This page collects the change in volume per atom and distance to the site's neighbours of 15 lead-doped crystals, as calculated with r2SCAN in the unnamed plane-wave code.

```
crystal    crystal structure                      defect  change in volume (%)  mean distance to neighbours (Å)
In2AsP                  P3m1  Pb-doped, cell of 36 atoms                  1.48                           2.7585
AlGa2P3                 P3m1  Pb-doped, cell of 36 atoms                  2.51                           2.6634
Y2O3                    Ia-3  Pb-doped, cell of 40 atoms                  0.77                           2.3718
AlIn                  P4/mmm  Pb-doped, cell of 32 atoms                  1.31                           3.2041
Ga5InN6                 P3m1  Pb-doped, cell of 36 atoms                  3.21                           2.2763
Sc3InN                 Pm-3m  Pb-doped, cell of 35 atoms                  0.12                           3.1692
Bi5Sb3                   R3m  Pb-doped, cell of 32 atoms                  0.55                           3.0903
GaInTe2               I4/mcm  Pb-doped, cell of 32 atoms                 -0.31                           3.5589
Zr7HfN8                 C2/m  Pb-doped, cell of 32 atoms                  2.64                           2.4810
Cs3Sb2Br9              P-3m1  Pb-doped, cell of 28 atoms                  0.12                           2.9300
AlRu               CsCl type  Pb-doped, cell of 32 atoms                  2.59                           2.7920
GeSn4Te5                  I4  Pb-doped, cell of 40 atoms                  1.17                           3.1928
SrCuAs              P6_3/mmc  Pb-doped, cell of 24 atoms                  4.92                           2.7849
HfTi5N6                 C2/m  Pb-doped, cell of 36 atoms                  4.07                           2.3515
Ca3Ga8                  Immm  Pb-doped, cell of 33 atoms                  1.92                           2.6492
```

On the whole, crystals with a larger distance to the site's neighbours have a smaller change in volume per atom, though the trend is not strict. One exception is Pb-doped AlRu against Pb-doped Y2O3: Pb-doped AlRu has the larger distance to the site's neighbours (2.7920 Å against 2.3718 Å), yet its change in volume per atom is larger, at 2.59 % compared with 0.77 %. The distance to the site's neighbours of Pb-doped AlRu and of Pb-doped SrCuAs is nearly identical, at 2.7920 Å and 2.7849 Å, yet the change in volume per atom is 2.59 % for Pb-doped AlRu and 4.92 % for Pb-doped SrCuAs.